We ran rSCAN calculations in GPAW for 14 crystals that contain thallium, and the table gives their band gaps. All structures used here come from a prior relaxation with r2SCAN. Unlike the other columns, the mean atomic mass comes from the formula and was not calculated.

```
crystal,structure,mean atomic mass (u),band gap (eV)
Y3TlC,Pm-3m,97,0.00
Hf2TlC,P6_3/mmc,143,0.00
Sc3TlC,Pm-3m,70,0.00
LiMg2Tl,Heusler,65,0.00
Lu3TlC,Pm-3m,148,0.00
TlCuSeS,Pmm2,95,0.00
InTlS2,P6_3/mmc,96,0.63
Tl3AsSe3,R3m,132,0.94
ScTlS2,P6_3/mmc,78,1.17
Tl3AsS3,R3m,112,1.30
VTl3Se4,I-43m,122,1.80
Tl2ICl,P4/mmm,143,2.00
Tl2CdCl4,I4/mmm,95,3.33
TlClO4,F-43m,51,5.26
```

We see no clear relation between the mean atomic mass and the band gap here. For InTlS2 and Tl2CdCl4 the mean atomic mass is almost the same, 96 u and 95 u, but the band gaps differ clearly, at 0.63 eV and 3.33 eV.